Computed effective electron masses in crystals of three elements

The following 11 crystals of three elements are listed with their effective electron masses, as calculated with PBE in the program Quantum ESPRESSO. Unlike the other columns, the mean atomic mass is not calculated but taken from the formula of each crystal.

| crystal | structure | mean atomic mass (u) | electron mass (mₑ) |
|---|---|---|---|
| Na4HCl3 | Pm-3m | 25 | 0.63 |
| AsH4F | P6_3mc | 16 | 0.60 |
| Sc2Ge2O7 | C2/c | 32 | 0.60 |
| Na5LiF6 | C2/m | 20 | 0.59 |
| ScGaN2 | Cm | 36 | 0.36 |
| Ge2Se3S | P1 | 69 | 0.34 |
| Sc2Zn2O5 | P6_3/mmc | 33 | 0.34 |
| GeSnO4 | F-43m | 43 | 0.28 |
| YHSe | P-6m2 | 56 | 0.26 |
| HfSn3O8 | Pmmm | 55 | 0.24 |
| Ga2InN3 | Imm2 | 49 | 0.08 |

The mean atomic mass and the effective electron mass broadly move in opposite directions: where the mean atomic mass is higher, the effective electron mass is mostly smaller. The trend does not hold everywhere. Compared with Ga2InN3, Ge2Se3S has a higher mean atomic mass (69 u against 49 u), but its effective electron mass is larger (0.34 mₑ against 0.08 mₑ). Of the crystals in the table, Na4HCl3 has the largest effective electron mass at 0.63 mₑ, and Ga2InN3 has the smallest, at 0.08 mₑ.